None of the numbers in this table were measured. They are the density of states near the Fermi level and work function of 15 sheets that contain sulfur, computed with r2SCAN in GPAW. These calculations start from structures that had already been relaxed, using PBE rather than the method applied here.

```
crystal     DOS within 0.2 eV of the Fermi level (states/eV per atom)  work function (eV)
Ta2PdSe2S4                                                       0.13                5.55
W4Te7S                                                           0.14                4.48
Hf2VSe2S4                                                        0.24                6.03
VS2                                                              0.31                5.55
HfTaSe2S2                                                        0.34                5.07
TaWS4                                                            0.37                6.00
Nb5S8                                                            0.42                6.13
NbMoS4                                                           0.43                6.19
MoS2                                                             0.45                5.28
FeS                                                              0.46                4.95
ReWS4                                                            0.51                4.47
TaNbSe2S2                                                        0.63                5.85
Ti2SeS2                                                          0.71                4.62
Ta3Se2S4                                                         0.75                5.83
Nb3Se2S4                                                         0.89                5.99
```

The density of states near the Fermi level ranges from 0.13 states/eV per atom for Ta2PdSe2S4 up to 0.89 states/eV per atom for Nb3Se2S4. The density of states near the Fermi level does not appear to follow the work function in any clear way for this set of crystals.